A comparison of formation energy, volume per atom, density and density of states near the Fermi level in crystals of space group R3m

Listed below are the formation energy, volume per atom, density and density of states near the Fermi level of 11 crystals of space group R3m, as obtained from calculations at the PBEsol level with VASP.

```
crystal      formation energy (eV/atom)  volume per atom (Å³)  density (g/cm³)  DOS within 0.2 eV of the Fermi level (states/eV per atom)
Ti2NbVN4                         −1.573                  9.40              6.5                                                       0.50
Ta2NbWC4                         −0.453                 10.79             13.2                                                       0.35
AlCoCu2                          −0.010                 11.81              7.5                                                       0.69
NbVSiN                           −0.791                 12.35              6.2                                                       0.90
Ni2PdPt                           0.031                 12.87             13.5                                                       1.54
Cu3AgPd2Sn2                      −0.156                 15.25             10.2                                                       0.33
CoPdTeO                          −0.200                 15.63              8.2                                                       0.66
GePb3C4                           1.277                 16.43              9.4                                                       0.17
SrZrNi2Sb2                       −0.707                 21.52              6.9                                                       0.20
Ge4Sn2Pb3C                        0.488                 27.70              7.0                                                       0.18
Ge5Sn4Pb                          0.112                 29.27              5.9                                                       0.14
```

For most pairs of crystals in the table, the one with the higher density of states near the Fermi level has the smaller volume per atom. One departure from the trend concerns Ni2PdPt and Ti2NbVN4. With 1.54 states/eV per atom against 0.50 states/eV per atom, Ni2PdPt has the higher density of states near the Fermi level, but its volume per atom (12.87 Å³) is larger than that of Ti2NbVN4 (9.40 Å³). Crystals that contain germanium, 3 in number, show a mean volume per atom of 24.47 Å³, while the others show 13.70 Å³. Of all entries, Ge5Sn4Pb has the largest volume per atom and Ti2NbVN4 the smallest volume per atom, at 29.27 Å³ and 9.40 Å³ respectively. Calculations of this kind do not establish whether all of these crystals can be made, and some of them exist only on paper.